Calculations with revPBE+D3(BJ) in GPAW have given us the band gap and effective electron mass of 6 crystals of four elements, which are set out in the table below. The geometries entering these calculations come from an earlier relaxation with PBE+D3(BJ). No calculation stands behind the mean atomic mass, which we obtained from the formula of each crystal. Whether each of these crystals can be prepared is not something the calculations can answer, and a number of them exist only on paper.

\begin{tabular}{lrrrr}
\hline
crystal & structure & band gap (eV) & electron mass (mₑ) & mean atomic mass (u) \\
\hline
InAgH4O4 & P2/m & 0.52 & 0.37 & 29 \\
Sb2TeSeS & R3m & 0.54 & 0.30 & 96 \\
GaIn3Se3S & P3m1 & 0.54 & 0.10 & 85 \\
Ga2In2SeS3 & P3m1 & 0.94 & 0.16 & 68 \\
LiSbBr2F2 & P4mm & 1.03 & 0.30 & 54 \\
CaCdH4O4 & P2/m & 2.81 & 0.42 & 22 \\
\hline
\end{tabular}

Among these crystals, CaCdH4O4 has the largest effective electron mass, at 0.42 mₑ, while GaIn3Se3S has the smallest, at 0.10 mₑ. There is a general tendency for the effective electron mass to be smaller where the mean atomic mass is higher, even if not every crystal follows it. Against this trend, Sb2TeSeS combines a higher mean atomic mass than Ga2In2SeS3 (96 u versus 68 u) with an effective electron mass that is larger (0.30 mₑ versus 0.16 mₑ). On average, the effective electron mass is 0.19 mₑ among the 3 crystals that contain sulfur, compared with 0.36 mₑ among the rest of the table.